Calculations with LDA in GPAW 26.7.0 gave the density and volume per atom listed here for 12 crystals of two elements. The mean atomic mass is not a calculated result but follows from the formula.

<table>
<tr><th>crystal</th><th>density (g/cm³)</th><th>volume per atom (Å³)</th><th>mean atomic mass (u)</th></tr>
<tr><td>LiCl (rock salt)</td><td>2.3</td><td>15.6</td><td>21.20</td></tr>
<tr><td>MnS (rock salt)</td><td>5.2</td><td>13.9</td><td>43.50</td></tr>
<tr><td>ZnSe (P4/nmm)</td><td>5.8</td><td>20.7</td><td>72.18</td></tr>
<tr><td>AgBr (rock salt)</td><td>7.1</td><td>21.9</td><td>93.89</td></tr>
<tr><td>MoSe2 (P6_3/mmc)</td><td>7.2</td><td>19.6</td><td>84.63</td></tr>
<tr><td>SnSb (rock salt)</td><td>7.3</td><td>27.3</td><td>120.23</td></tr>
<tr><td>CoO (rock salt)</td><td>7.4</td><td>8.4</td><td>37.47</td></tr>
<tr><td>Ag2O (Pn-3m)</td><td>7.7</td><td>16.6</td><td>77.25</td></tr>
<tr><td>ErSi (Cmcm)</td><td>7.9</td><td>20.5</td><td>97.67</td></tr>
<tr><td>HgSe (zinc blende)</td><td>8.3</td><td>28.1</td><td>139.78</td></tr>
<tr><td>PbSe (rock salt)</td><td>8.7</td><td>27.4</td><td>143.09</td></tr>
<tr><td>HfB2 (P6/mmm)</td><td>11.6</td><td>9.5</td><td>66.70</td></tr>
</table>

HgSe has the largest volume per atom, 28.1 Å³, while CoO has the smallest, 8.4 Å³. Where the volume per atom is larger, the mean atomic mass is mostly higher too. LiCl departs from this pattern relative to HfB2. Its volume per atom is larger, 15.6 Å³ against 9.5 Å³, while its mean atomic mass is lower, 21.20 u against 66.70 u. The 4 crystals that contain selenium have a mean volume per atom of 23.9 Å³, the others one of 16.7 Å³.